### A survey of volume per atom and density in crystals that contain nickel

For 8 crystals that contain nickel we collect here the volume per atom and density, obtained from calculations with MACE-MPA-0 in MACE 0.3.16. The mean atomic mass column needs no calculation, since it is fixed by the formula of each crystal.

```
crystal      structure  mean atomic mass (u)  volume per atom (Å³)  density (g/cm³)
Al3FeCo2Ni2       I4mm                 46.51                  11.9              6.5
NiCu2         fluorite                 61.93                  14.1              7.3
ZrNi4Sn          F-43m                 74.12                  13.7              9.0
NiRu            P4/mmm                 79.88                  12.5             10.6
ZrInNi2       P6_3/mmc                 80.86                  16.3              8.2
NiIrGe2         Pmn2_1                 99.04                  14.9             11.0
Ni2PdPt           P4mm                104.72                  13.4             13.0
In2NiAu           P2/m                121.33                  20.4              9.9
```

As a rule, crystals with a higher mean atomic mass also tend to have a higher density, though the tendency is not strict. The tendency breaks down for In2NiAu and NiIrGe2: In2NiAu has the higher mean atomic mass of the two (121.33 u against 99.04 u), yet its density (9.9 g/cm³) is lower than that of NiIrGe2 (11.0 g/cm³).

Although the atoms of In2NiAu are heavier, it is the less dense of the two. The reason is that they take up more room: 20.4 Å³ per atom, against 14.9 Å³ for NiIrGe2. Of the crystals in the table, Ni2PdPt has the highest density, at 13.0 g/cm³, and Al3FeCo2Ni2 the lowest, at 6.5 g/cm³.